# Density of states near the Fermi level, change in volume per atom and distance to the site's neighbours of point defects in crystals that contain zirconium: calculated values

Below, 14 point defects in crystals that contain zirconium are listed together with their density of states near the Fermi level, change in volume per atom and distance to the site's neighbours, which were obtained from PBE calculations in CP2K 2026.2.

| crystal | crystal structure | defect | DOS within 0.4 eV of the Fermi level (states/eV per atom) | change in volume (%) | mean distance to neighbours (Å) |
|---|---|---|---|---|---|
| Zr4Co7Ge6 | Im-3m | 12.5% Hf | 0.5 | -0.201 | 2.804 |
| ZrHf2TiN4 | P2/m | 25% O | 0.4 | 1.138 | 2.351 |
| ZrN | NiAs type | 5.56% Hf | 0.3 | -0.257 | 2.268 |
| ZrTiN2 | R-3m | 14.3% Pb | 0.4 | 3.407 | 2.457 |
| ZrHf5N6 | P-6m2 | 20% W | 0.3 | -2.419 | 2.191 |
| Zr7HfN8 | I4/mmm | 14.3% Sn | 0.3 | 3.115 | 2.342 |
| ZrTa2C3 | C2/m | 12.5% W | 0.3 | -0.638 | 2.253 |
| Zr2SeC | R-3m | W-doped, cell of 28 atoms | 0.3 | -1.159 | 2.142 |
| ZrNb2C3 | P-3m1 | 8.33% O | 0.3 | 0.061 | 2.383 |
| Zr2TaC | P6_3/mmc | 12.5% O | 0.8 | -0.023 | 2.315 |
| ZrWS4 | Pc | 6.25% Sb | 0.4 | 2.849 | 3.050 |
| Zr2N | P4_2/mnm | Hf-doped, cell of 24 atoms | 0.5 | -0.301 | 2.234 |
| ZrCuSiAs | P4/nmm | 25% Ga | 0.2 | 0.656 | 2.747 |
| Zr2HfTiN4 | P2/m | 25% S | 0.4 | 13.376 | 2.528 |

The largest distance to the site's neighbours in the table is found for ZrWS4 with 6.25% Sb (3.050 Å), the smallest for W-doped Zr2SeC (2.142 Å). A tendency is seen for the change in volume per atom to rise with the distance to the site's neighbours: a larger distance to the site's neighbours mostly goes with a larger change in volume per atom. This tendency is not followed by Zr4Co7Ge6 with 12.5% Hf and Zr7HfN8 with 14.3% Sn. Although Zr4Co7Ge6 with 12.5% Hf has the larger distance to the site's neighbours (2.804 Å, compared with 2.342 Å for Zr7HfN8 with 14.3% Sn), its change in volume per atom of -0.201 % is smaller than the 3.115 % of Zr7HfN8 with 14.3% Sn.